Electron affinity and ionisation energy across films with (001) faces

The table lists the electron affinity and ionisation energy of 9 films with (001) faces, calculated with PBE in VASP 6.6.1.

| crystal | crystal structure | film | electron affinity (eV) | ionisation energy (eV) |
|---|---|---|---|---|
| KF(001) | – | 14 Å, K at the surface | 0.80 | 5.963 |
| PbF2(001) | Pnma | 11.5 Å | 2.15 | 6.516 |
| CsAlBr4(001) | Pnma | 15.4 Å | 2.87 | 7.006 |
| ZrGeO4(001) | – | 11 Å, O at the surface | 3.87 | 7.497 |
| Si(001) | diamond | 20.5 Å, H-capped | 3.97 | 4.827 |
| SiO2(001) | – | 7 Å, O at the surface | 4.55 | 8.082 |
| AgP2(001) | P2_1/c | 7.2 Å | 4.95 | 4.982 |
| AlInO3(001) | C2/m | 11.7 Å | 5.43 | 6.317 |
| Ga2O3(001) | C2/m | 22.9 Å | 5.87 | 6.775 |

Across these crystals, electron affinity and ionisation energy do not follow each other in any clear way. Crystals that contain oxygen (4 in the table) average 7.168 eV in ionisation energy, the rest 5.859 eV.